The following values of mean nearest-neighbour distance, maximum zone-centre phonon frequency without LO shift and product of resistivity and mean free path were calculated for 9 crystals with the cubic Laves structure with PBEsol, using the unnamed code.

| crystal | mean nearest-neighbour distance (Å) | max. phonon at Γ, no LO shift (cm⁻¹) | resistivity × mean free path (×10⁻¹⁶ Ω m²) |
|---|---|---|---|
| TaBe2 | 2.420 | 648 | 16.3 |
| Li2Mg | 2.911 | 492 | 9.4 |
| ScAl2 | 2.814 | 474 | 13.9 |
| HfMo2 | 2.801 | 344 | 11.5 |
| Cu2Ag | 2.553 | 341 | 9.4 |
| MgCu2 | 2.593 | 314 | 8.1 |
| YIr2 | 2.802 | 225 | 24.9 |
| NaAg2 | 2.936 | 222 | 13.7 |
| NaAu2 | 2.917 | 208 | 15.5 |

Of the crystals listed, YIr2 has the largest product of resistivity and mean free path (24.9 ×10⁻¹⁶ Ω m²) and MgCu2 the smallest product of resistivity and mean free path (8.1 ×10⁻¹⁶ Ω m²). The product of resistivity and mean free path varies without clear dependence on the mean nearest-neighbour distance in this table.